# Computed gap between filled and empty levels and outward shift of the neighbours of point defects in crystals that contain oxygen

Using Quantum ESPRESSO with PBEsol, we computed the gap between filled and empty levels and outward shift of the neighbours of 15 point defects in crystals that contain oxygen. The results are listed in the table.

```
crystal     crystal structure                                               defect  gap between filled and empty levels (eV)  mean outward shift of neighbours (Å)
Al3InO6                    R3           Al vacancy (site 2 of 3), cell of 39 atoms                                      0.00                                  0.17
MnSnO4                   P2/m                         Mn vacancy, cell of 23 atoms                                      0.00                                  0.23
Zn3CdO4                  P3m1    Cd-on-Zn antisite (site 2 of 3), cell of 32 atoms                                      0.05                                  0.17
Ba3TiFe2O9              P-3m1            O vacancy (site 2 of 3), cell of 29 atoms                                      0.00                                  0.20
Ba3HfTi2O9               Cmm2           O vacancy (next to 2 Hf), cell of 29 atoms                                      0.00                                  0.01
ZrTiMn2O6                  R3                         Zr vacancy, cell of 39 atoms                                      0.00                                  0.21
Li3ClO                  Pm-3m                         Cl vacancy, cell of 39 atoms                                      0.34                                 −0.01
YTaO4                    P2/c            O vacancy (3-fold site), cell of 23 atoms                                      1.00                                 −0.14
MgZnRh4O8               F-43m                  Mg-on-Rh antisite, cell of 28 atoms                                      0.00                                  0.04
GaInO3                    R32  O vacancy (next to 2 Ga and 2 In), cell of 39 atoms                                      1.41                                 −0.08
BaMnO3               P6_3/mmc           Ba vacancy (site 1 of 2), cell of 39 atoms                                      0.00                                  0.01
MgZn2CdO4                P3m1    Mg-on-Zn antisite (site 2 of 2), cell of 32 atoms                                      0.52                                  0.00
ScAlIn2O6                  R3                  Al-on-Sc antisite, cell of 40 atoms                                      2.47                                 −0.12
WMoO6                    P2_1     Mo-on-W antisite (site 2 of 2), cell of 32 atoms                                      1.56                                 −0.01
Mg2Ti3O8               P6_3mc           Mg vacancy (4-fold site), cell of 25 atoms                                      0.35                                  0.15
```

Crystals with a larger outward shift of the neighbours tended to have a smaller gap between filled and empty levels. An exception to this was the Cd-on-Zn antisite in Zn3CdO4: its outward shift of the neighbours (0.17 Å) was larger than that of the O vacancy in Ba3HfTi2O9 (0.01 Å), but its gap between filled and empty levels (0.05 eV) was larger than that of the O vacancy in Ba3HfTi2O9 (0.00 eV). A second departure from the tendency appeared for the Mg vacancy in Mg2Ti3O8 against the Ba vacancy in BaMnO3. The larger outward shift of the neighbours belonged to the Mg vacancy in Mg2Ti3O8 (0.15 Å, compared with 0.01 Å for the Ba vacancy in BaMnO3), but the gap between filled and empty levels we calculated for the Mg vacancy in Mg2Ti3O8 (0.35 eV) is larger than that for the Ba vacancy in BaMnO3 (0.00 eV). Averaged over the 4 crystals that contain titanium, the outward shift of the neighbours was 0.14 Å. For the other crystals it was 0.02 Å. Of all the crystals in the table, the Mn vacancy in MnSnO4 had the largest outward shift of the neighbours (0.23 Å), and the O vacancy in YTaO4 had the smallest outward shift of the neighbours (−0.14 Å).